**Computed energy above the bulk, effective electron mass and band gap of sheets that contain oxygen**

All values in the following table come from rev-vdW-DF2 calculations in VASP and give the energy above the bulk, effective electron mass and band gap of 14 sheets that contain oxygen.

| crystal | form | energy above the bulk (J/m²) | electron mass (mₑ) | band gap (eV) |
|---|---|---|---|---|
| ScHO2 | 2 layers | 0.80 | 0.921 | 3.933 |
| CdMoTeO6 | single layer | 0.45 | 1.095 | 3.210 |
| Bi2BrClO2 | single layer | 0.33 | 0.260 | 2.510 |
| CdH2O2 | single layer | 0.47 | 0.441 | 2.125 |
| PbO | 2 layers | 0.29 | 0.483 | 2.042 |
| V2Sn3O8 | 3 layers | 0.34 | 2.538 | 2.037 |
| NbSn2BiO6 | 2 layers | 0.21 | 1.524 | 1.978 |
| LiSbO2 | single layer | 0.19 | 0.345 | 1.634 |
| SnO2 | 5 layers | 0.33 | 0.270 | 1.572 |
| PtO2 | 3 layers | 0.39 | 0.981 | 1.366 |
| GeO | 3 layers | 0.50 | 0.368 | 1.301 |
| PdSeO3 | single layer | 0.40 | 1.922 | 1.052 |
| NiH2O2 | 2 layers | 0.55 | 0.758 | 0.833 |
| ZnPtO2 | single layer | 0.49 | 0.170 | 0.674 |

Looking at the band gap, the values span from 0.674 eV for ZnPtO2 to 3.933 eV for ScHO2. In this table the band gap and the effective electron mass show no clear relation to each other. PbO and V2Sn3O8 match closely in band gap (2.042 eV versus 2.037 eV) but are well apart in effective electron mass, where PbO has 0.483 mₑ and V2Sn3O8 has 2.538 mₑ.